The table covers 11 crystals that contain titanium. Its columns give the mean nearest-neighbour distance and formation energy, computed with PBE in VASP.

| crystal | structure | mean nearest-neighbour distance (Å) | formation energy (eV/atom) |
|---|---|---|---|
| TiSi | I-4m2 | 2.52 | -0.287 |
| Ti3Sb | Pm-3n | 2.69 | -0.376 |
| TiAl3Ir2 | P-3m1 | 2.65 | -0.463 |
| HfTiSi2 | Pmmm | 2.69 | -0.469 |
| ZrTi3Si4 | Pmm2 | 2.62 | -0.514 |
| TiSn3S8 | R-3m | 2.53 | -0.542 |
| TiPtSi2 | P4/mmm | 2.68 | -0.567 |
| TiTaC | Cmmm | 2.13 | -0.642 |
| TiTaCN | R3m | 2.17 | -1.114 |
| TiTa2NbO8 | Cmmm | 2.03 | -2.711 |
| Hf2TiVO8 | Cm | 1.90 | -3.093 |

Of all the crystals here, TiSi has the highest formation energy: -0.287 eV/atom. At the other end sits Hf2TiVO8, with -3.093 eV/atom. Crystals with a larger mean nearest-neighbour distance tend to have a higher formation energy as well. The rule is not strict. Compare TiPtSi2 and TiSi. TiPtSi2 has the larger mean nearest-neighbour distance, 2.68 Å against 2.52 Å. But its formation energy, -0.567 eV/atom, is lower than the -0.287 eV/atom of TiSi.